## Screening of point defects in crystals that contain oxygen: maximum gap near the Fermi level and distance to the site's neighbours

Listed below are the maximum gap near the Fermi level and distance to the site's neighbours of 8 point defects in crystals that contain oxygen, as obtained from calculations at the vdW-DF-C09 level with SIESTA.

| crystal | crystal structure | defect | max. gap near the Fermi level (eV) | mean distance to neighbours (Å) |
|---|---|---|---|---|
| LaYTa2O8 | P2 | 12.5% Cl | 3.785 | 2.4910 |
| MgZnO2 | P4/mmm | 25% In | 0.780 | 2.2433 |
| Pb3O4 | P4_2/mbc | Sn-doped, cell of 28 atoms | 1.059 | 2.1277 |
| GeO2 | rutile | 6.25% Pb | 0.481 | 2.1196 |
| TiGeN2O | Cm | 8.33% C | 1.511 | 2.0556 |
| SnO2 | Pa-3 | Ta-doped, cell of 24 atoms | 0.677 | 2.0153 |
| KLaTi2O6 | P4/mmm | 16.7% N | 1.073 | 1.9402 |
| WO3 | P6/mmm | 3.7% Si | 1.059 | 1.6710 |

The data do not indicate a systematic dependence of the distance to the site's neighbours on the maximum gap near the Fermi level.